Results for crystals of three elements: calculated band gap and effective electron mass

Listed below are the band gap and effective electron mass of 9 crystals of three elements, as obtained from calculations at the WC level with GPAW. Structural relaxation was carried out beforehand with a different method, rev-vdW-DF2. It should be added that the mean atomic mass follows from the formula alone and is not an outcome of the calculations. As is usual for WC, the calculated band gaps are expected to be smaller than measured ones.

| crystal | mean atomic mass (u) | band gap (eV) | electron mass (mₑ) |
|---|---|---|---|
| Sc2Ge2Se5 (P-3m1) | 70.0 | 0.71 | 0.227 |
| MgGeO2 (P4/nmm) | 32.2 | 0.94 | 0.442 |
| Ge2SeS (P2_1/m) | 64.1 | 0.86 | 0.246 |
| SnPbCl4 (C2/m) | 78.0 | 2.38 | 0.779 |
| GeSnCl4 (C2/m) | 55.5 | 2.26 | 0.566 |
| BaSnCl4 (R-3m) | 66.3 | 3.60 | 0.766 |
| ZnSnS2 (P-6m2) | 62.1 | 1.05 | 0.862 |
| CdSnCl4 (C2/m) | 62.2 | 2.76 | 0.643 |
| CdPbO2 (P4/nmm) | 87.9 | 1.11 | 0.488 |

The effective electron mass ranges from 0.227 mₑ for Sc2Ge2Se5 to 0.862 mₑ for ZnSnS2. Crystals with a larger effective electron mass tend to have a larger band gap as well, although the trend is not without exceptions. ZnSnS2 and CdSnCl4 go against this tendency. ZnSnS2 has the larger effective electron mass of the two (0.862 mₑ against 0.643 mₑ). Yet its band gap is smaller: 1.05 eV against 2.76 eV.